Using SIESTA with optB88-vdW, I calculated the effective electron mass and band gap of 6 crystals of space group Cc, and these are the values. I used structures that had been relaxed beforehand with PBE. I list the mean atomic mass for reference. It comes from the formula, not from the calculations.

| crystal | electron mass (mₑ) | mean atomic mass (u) | band gap (eV) |
|---|---|---|---|
| In2Se3 | 0.1 | 93.31 | 0.5 |
| Ga2Se3 | 0.1 | 75.27 | 1.0 |
| Al2Se3 | 0.2 | 58.18 | 2.1 |
| GeSeS | 0.4 | 61.22 | 1.7 |
| HfSiN2O | 0.8 | 50.12 | 3.7 |
| ZrSiN2O | 2.3 | 32.66 | 3.2 |

The band gap ranges from 0.5 eV for In2Se3 to 3.7 eV for HfSiN2O. In general, where the mean atomic mass is higher, the band gap tends to be smaller. An exception to this tendency: HfSiN2O has a mean atomic mass of 50.12 u, above the 32.66 u of ZrSiN2O, but its band gap (3.7 eV) is larger than that of ZrSiN2O (3.2 eV). In the series Al2Se3 2.1 eV, Ga2Se3 1.0 eV, In2Se3 0.5 eV, where one element moves down a group, the band gap falls at each step.